**Crystals of space group P2/m: formation energy, density and mean nearest-neighbour distance**

Using SevenNet 0.13.0 with SevenNet-0, we calculated the formation energy, density and mean nearest-neighbour distance of 8 crystals of space group P2/m. The table summarises these values. Unlike the other columns, the mean atomic mass needs no calculation of the crystal. The formula fixes it.

| crystal | formation energy (eV/atom) | density (g/cm³) | mean atomic mass (u) | mean nearest-neighbour distance (Å) |
|---|---|---|---|---|
| Cr2CuS4 | -0.5463 | 4.148 | 42.3 | 2.3603 |
| ZrSi3O8 | -2.6946 | 4.562 | 25.3 | 1.8245 |
| ScAlCu2O4 | -2.2171 | 4.694 | 32.9 | 1.8936 |
| AlInCu2O4 | -1.5778 | 5.648 | 41.6 | 1.9085 |
| Ca3Cu2HgO6 | -1.6608 | 5.747 | 45.3 | 2.0798 |
| CoAuSb4 | -0.1699 | 8.644 | 123.8 | 2.5574 |
| CoNi2Pt | -0.0359 | 12.580 | 92.8 | 2.5594 |
| Hf4Ta3NbRe4 | -0.2087 | 15.473 | 174.5 | 2.8165 |

The largest mean nearest-neighbour distance in the table belongs to Hf4Ta3NbRe4 (2.8165 Å). The smallest mean nearest-neighbour distance belongs to ZrSi3O8 (1.8245 Å). Crystals with a higher mean atomic mass mostly have a larger mean nearest-neighbour distance as well, although this is a tendency rather than a strict rule. Compare Ca3Cu2HgO6 with Cr2CuS4. Although the mean atomic mass of Ca3Cu2HgO6 (45.3 u) is higher than that of Cr2CuS4 (42.3 u), the mean nearest-neighbour distance of Ca3Cu2HgO6 (2.0798 Å) is smaller than that of Cr2CuS4 (2.3603 Å).